We calculated the lattice parameter a and net spin moment per atom of 14 crystals of space group P4/mmm that contain lead with PBE, using VASP 6.6.1, and collected the results in the table below.

| crystal | a (Å) | net moment per atom (μB) |
|---|---|---|
| NbFePb2O6 | 3.99 | 0.409 |
| MnHgPb2O4 | 3.76 | 0.000 |
| BaRu2PbO6 | 4.02 | 0.307 |
| NdSn2Pb | 4.84 | 0.886 |
| TiCrPb2O6 | 3.92 | 0.200 |
| MnZnPb2O4 | 3.89 | 0.000 |
| Mn6GePb | 5.52 | 1.767 |
| SrRu2PbO6 | 3.98 | 0.370 |
| YCoPb5 | 4.83 | 0.117 |
| Ni8Pb2Sb | 3.81 | 0.000 |
| CaRu2PbO6 | 3.95 | 0.372 |
| Ni12Sn3Pb | 3.74 | 0.000 |
| Fe2SnPbO6 | 3.86 | 0.672 |
| VPbSO2 | 3.91 | 0.205 |

Along the series CaRu2PbO6 0.372 μB, SrRu2PbO6 0.370 μB, BaRu2PbO6 0.307 μB, in which one element was replaced by the next one down its group, the net spin moment per atom fell at every step. The data showed a general tendency for the lattice parameter a to be larger where the net spin moment per atom was larger. Against this tendency, the net spin moment per atom of Fe2SnPbO6 (0.672 μB) exceeded that of YCoPb5 (0.117 μB), while the lattice parameter a of Fe2SnPbO6, at 3.86 Å, was smaller than that of YCoPb5, at 4.83 Å.